Crystals that contain copper: maximum zone-centre phonon frequency without LO shift, c-axis phonon-limited resistivity at 300 K and electron mean free path at 300 K

We report calculated maximum zone-centre phonon frequency without LO shift, c-axis phonon-limited resistivity at 300 K and electron mean free path at 300 K for 12 crystals that contain copper. Calculations used r2SCAN in the unnamed code.

```
crystal            max. phonon at Γ, no LO shift (cm⁻¹)  c-axis phonon-limited resistivity at 300 K (μΩ cm)  electron mean free path at 300 K (nm)
CuPt (WC type)                                      235                                                 7.5                                     20
Al2CuRu (P4/mmm)                                    421                                                10.8                                     17
CuSn (NiAs type)                                    231                                                 7.3                                     16
InCu2Sb (P-6m2)                                     227                                                10.9                                     16
TaCu2 (P6/mmm)                                      255                                                 5.1                                     11
Cu2Rh (CdI2 type)                                   248                                                 8.3                                      9
CuRu3 (P-6m2)                                       280                                                14.3                                      7
Cu2Ru (CdI2 type)                                   241                                                16.7                                      6
CuW (P4/mmm)                                        246                                                25.8                                      5
CuIr3 (P-6m2)                                       240                                                22.6                                      4
CuIr (WC type)                                      244                                                37.6                                      3
Ti2CuAg (P4/mmm)                                    227                                                44.7                                      2
```

The electron mean free path at 300 K ranges from 2 nm for Ti2CuAg to 20 nm for CuPt. A longer electron mean free path at 300 K is mostly accompanied by a lower c-axis phonon-limited resistivity at 300 K. For Al2CuRu and TaCu2 the trend does not hold: Al2CuRu has the longer electron mean free path at 300 K (17 nm, 11 nm for TaCu2), and its c-axis phonon-limited resistivity at 300 K of 10.8 μΩ cm is higher than the 5.1 μΩ cm of TaCu2.